### Calculated density of states near the Fermi level and maximum atomic spin moment for films that contain manganese

Table lists 7 films that contain manganese with density of states near the Fermi level and maximum atomic spin moment, calculated with LDA (VWN) in FLEUR. Relaxation was done separately, with PBEsol.

```
crystal       crystal structure                     film  DOS within 0.2 eV of the Fermi level (states/eV per atom)  max. spin moment of an atom (μB)
Li2Mn(0001)                   –  15 Å, Mn at the surface                                                       0.78                               4.0
MnS(001)              rock salt                    7.4 Å                                                       0.58                               4.0
MnPd(110)             CsCl type                    4.3 Å                                                       0.52                               4.0
MnRh(110)                     –   8 Å, Mn at the surface                                                       1.12                               3.6
MnZn(110)             CsCl type                   10.4 Å                                                       0.85                               3.2
MnFeNi2(001)                  –   9 Å, Mn at the surface                                                       1.17                               3.1
NbMnP(010)                 Pnma                    7.1 Å                                                       0.95                               2.5
```

Crystals with a larger maximum atomic spin moment mostly have a lower density of states near the Fermi level. Counterexample: maximum atomic spin moment of MnRh(110) is larger than that of MnZn(110) (3.6 μB, 3.2 μB), yet the density of states near the Fermi level of MnRh(110) is higher (1.12 states/eV per atom, 0.85 states/eV per atom).